We calculated the change in volume per atom, substitution energy and distance to the site's neighbours of 11 point defects in crystals that contain silicon with MACE-MPA-0+D3(BJ), using MACE, and list them in the table.

| crystal | crystal structure | defect | change in volume (%) | substitution energy (eV) | mean distance to neighbours (Å) |
|---|---|---|---|---|---|
| SiGe5 | P3m1 | In-doped, cell of 24 atoms | 2.57 | 0.690 | 2.580 |
| SiSnS4 | P-4m2 | As-doped, cell of 24 atoms | 1.57 | 1.550 | 2.374 |
| ZrSiC2 | R3m | Ga-doped, cell of 28 atoms | 1.19 | 0.514 | 2.208 |
| Al2SiO5 | P-1 | Cd-doped, cell of 32 atoms | 5.63 | 7.129 | 2.177 |
| TiSi5N8 | Pm | S-doped, cell of 28 atoms | 2.87 | 2.181 | 2.167 |
| Si3Ge3N8 | Pm | S-doped, cell of 28 atoms | 3.38 | 2.320 | 2.121 |
| HfSiC2 | P3m1 | Al-doped, cell of 32 atoms | 1.31 | 0.774 | 2.095 |
| SiC | R3m | Al-doped, −1% biaxial strain in the (111) plane, cell of 32 atoms | 0.47 | 0.757 | 1.972 |
| Si3N4 | Fd-3m | Al-doped, cell of 28 atoms | -0.12 | -0.322 | 1.950 |
| Mg4Si3SnN8 | C2 | Al-doped, cell of 32 atoms | 1.16 | 1.115 | 1.900 |
| SiGeO4 | C222_1 | Ga-doped, cell of 24 atoms | 2.16 | 1.215 | 1.830 |

Crystals with a higher substitution energy tend to have a larger change in volume per atom as well. Al-doped Mg4Si3SnN8 and In-doped SiGe5 provide a counterexample. The substitution energy of Al-doped Mg4Si3SnN8 is higher (1.115 eV against 0.690 eV), but the change in volume per atom of Al-doped Mg4Si3SnN8 is smaller (1.16 % against 2.57 %). The defects are neutral, and their energies refer to atoms exchanged with the pure elements.